# Crystals that contain aluminium: birefringence and minimum optical phonon frequency

For 10 crystals that contain aluminium, birefringence and minimum optical phonon frequency were computed at the PBEsol level with the unnamed plane-wave code, as listed below.

| crystal | structure | birefringence, extraordinary less ordinary index | min. optical phonon at Γ (cm⁻¹) |
|---|---|---|---|
| LiAl3As2Se2 | P-4m2 | -0.17 | 60.70 |
| ScAlBN3 | P3m1 | -0.11 | -37.14 |
| ScAl2N3 | P3m1 | -0.01 | 79.04 |
| Al2O3 | R-3c | -0.01 | 297.56 |
| Na2AlGaS4 | I-4 | 0.00 | 90.70 |
| K2NaAlF6 | Fm-3m | 0.00 | 39.62 |
| LuYAl2O6 | P4/mmm | 0.00 | -264.53 |
| AlGa5N6 | R3 | 0.04 | 143.24 |
| AlP | wurtzite | 0.07 | 98.93 |
| AlAgS2 | P6_3/mmc | 0.25 | 18.40 |

The minimum optical phonon frequency and the birefringence do not follow each other in any clear way here. Of all entries, Al2O3 reaches the highest minimum optical phonon frequency (297.56 cm⁻¹), while LuYAl2O6 has the lowest (-264.53 cm⁻¹). Phonon table: negative frequencies stand for imaginary ones. Where they appear, the structure is not stable in this arrangement. These results say nothing about whether each crystal can be made. Some exist only on paper so far.